### Calculated density, volume per atom and formation energy of crystals that contain ruthenium

The following table brings together 15 crystals that contain ruthenium, with density, volume per atom and formation energy for each, as calculated with SevenNet-l3i5 in the program SevenNet.

```
crystal,structure,density (g/cm³),volume per atom (Å³),formation energy (eV/atom)
SrCa3Sc2Ru2O12,R3,4.572,12.6,-2.4532
SrRuSe3,cubic perovskite,5.526,25.6,-0.4553
RuGe,C2/m,9.102,15.8,-0.2150
CoRu5Sn6,C2/m,9.087,19.4,-0.1107
TaRu,CsCl type,14.573,16.1,-0.3128
Ba3ZrRuSnO9,Amm2,6.600,14.5,-2.3682
Ni3Ru,Pmmn,9.976,11.5,0.0588
SrRuO3,cubic perovskite,6.212,12.7,-1.7303
Co3Ru4,R-3m,10.847,12.7,0.1080
Sr2TiRuO6,P4/mmm,5.642,12.4,-2.4541
NiRuSiSn,Pmn2_1,8.031,15.8,-0.3938
Co7Ru,Im-3m,9.595,11.1,0.1511
RuS2,Pa-3,6.069,15.1,-0.5441
AlRuBi2O6,R-3,8.975,11.9,-1.4773
RuMo,WC type,10.956,14.9,0.0430
```

As a rule, crystals with a higher formation energy here also have a higher density, though the pattern is not without exceptions. The comparison between SrRuSe3 and Ba3ZrRuSnO9 breaks the pattern. The formation energy is -0.4553 eV/atom for SrRuSe3 and -2.3682 eV/atom for Ba3ZrRuSnO9, but the density of SrRuSe3, 5.526 g/cm³, is lower than the 6.600 g/cm³ found for Ba3ZrRuSnO9. The same kind of departure appears for Co7Ru and TaRu. Here Co7Ru is the crystal with the higher formation energy, at 0.1511 eV/atom rather than -0.3128 eV/atom, but its density, 9.595 g/cm³, is lower than the 14.573 g/cm³ of TaRu. Taken as a group, the 4 crystals that contain strontium reach an average density of 5.488 g/cm³, whereas the rest average 9.437 g/cm³. SrCa3Sc2Ru2O12 has the lowest density in the table (4.572 g/cm³), and TaRu the highest (14.573 g/cm³).